# How crystals of space group I4/mmm that contain indium differ in volume per atom, density and band gap

None of the values below were measured. The volume per atom, density and band gap of these 6 crystals of space group I4/mmm that contain indium were calculated with r2SCAN in the unnamed plane-wave code. Mean atomic mass comes straight from the formula rather than from the calculations.

```
crystal     mean atomic mass (u)  volume per atom (Å³)  density (g/cm³)  band gap (eV)
In2Ge3O6                      49                 14.39              5.7            1.1
In2Sn3O6                      62                 15.57              6.6            0.4
In2Pb3O6                      86                 16.03              8.9            1.6
InCu4Sn2Sb                    91                 19.54              7.7            0.0
AlIn3                         93                 23.99              6.4            0.0
In4Ag                        113                 23.87              7.9            0.0
```

- Consider In2Ge3O6 1.1 eV, In2Sn3O6 0.4 eV, In2Pb3O6 1.6 eV. One element moves down its group at each step, but the band gap goes up at some steps and down at others.
- Where the volume per atom is larger, the band gap is mostly smaller.
- In2Pb3O6 and In2Ge3O6 go against this tendency. In2Pb3O6 has the larger volume per atom (16.03 Å³ against 14.39 Å³), yet its band gap is larger than that of In2Ge3O6: 1.6 eV compared with 1.1 eV.
- On average, the band gap comes to 1.0 eV for the 3 crystals that contain oxygen, and to 0.0 eV for the rest.